**Density, band gap and lattice parameter a of crystals of space group P-43m that contain arsenic**

For 7 crystals of space group P-43m that contain arsenic I calculated the density, band gap and lattice parameter a with SCAN, using VASP, and collected the results below.

| crystal | density (g/cm³) | band gap (eV) | a (Å) |
|---|---|---|---|
| GaAl3As4 | 4.1 | 1.390 | 5.671 |
| In4SbAs3 | 5.6 | 0.000 | 6.203 |
| Ga3AlAs4 | 4.9 | 1.061 | 5.670 |
| Al4SbAs3 | 3.9 | 1.007 | 5.797 |
| Ga4AsN3 | 5.9 | 0.000 | 4.798 |
| Ga4As3N | 5.5 | 0.000 | 5.376 |
| Al4As3P | 3.4 | 1.649 | 5.620 |

Band gap and density tend to move in opposite directions here. The crystals with a larger band gap mostly show a lower density. This does not hold for GaAl3As4 and Al4SbAs3, though: the band gap of GaAl3As4 is larger (1.390 eV compared with 1.007 eV), yet its density is higher than that of Al4SbAs3 (4.1 g/cm³ compared with 3.9 g/cm³). 4 of the crystals contain aluminium. Their density averages 4.1 g/cm³, while the others come to 5.7 g/cm³.